## Properties of single layers: mean nearest-neighbour distance and effective hole mass

This table collects calculated mean nearest-neighbour distance and effective hole mass for 9 single layers. All values come from vdW-DF-C09 calculations carried out in SIESTA 5.4.2.

```
crystal   mean nearest-neighbour distance (Å)  hole mass (mₑ)
In2SbI                                 2.9921             0.2
ZrSeS                                  2.5999             0.2
TiSeS                                  2.4500             0.4
WSeS                                   2.4580             0.5
CrClO                                  2.0789             0.6
MoSeS                                  2.4574             0.7
In4SeS3                                2.5640             4.3
InS                                    2.5447             4.4
WMoTe2S2                               2.5267             5.3
```

Sorting the crystals by effective hole mass leaves the mean nearest-neighbour distance without any clear pattern. Of the crystals listed, In2SbI has the largest mean nearest-neighbour distance, at 2.9921 Å, and CrClO the smallest, at 2.0789 Å.